This table collects calculated transverse speed of sound, elastic constant C11 and volume per atom for 8 crystals of space group R-3, obtained with SevenNet-l3i5 as implemented in SevenNet.

| crystal | transverse speed of sound (km/s) | C11 (GPa) | volume per atom (Å³) |
|---|---|---|---|
| Na2Ca6BiSbO12 | 3.1 | 120.7 | 13.9 |
| Ba6Na2BiSbO12 | 2.5 | 135.6 | 17.6 |
| Zr3Hf3AlGe | 2.0 | 153.8 | 20.2 |
| La2TiSnO6 | 2.3 | 189.1 | 14.6 |
| Mg6WTeO12 | 3.5 | 210.0 | 11.4 |
| Na2TaNbO6 | 3.1 | 235.5 | 12.3 |
| ZnIn2SiO6 | 3.2 | 281.1 | 10.8 |
| ScAlO3 | 4.8 | 336.4 | 10.3 |

Crystals with a larger volume per atom mostly have a lower transverse speed of sound. This does not hold for Ba6Na2BiSbO12 and La2TiSnO6. The volume per atom of Ba6Na2BiSbO12 is larger (17.6 Å³ against 14.6 Å³), while its transverse speed of sound is higher (2.5 km/s against 2.3 km/s).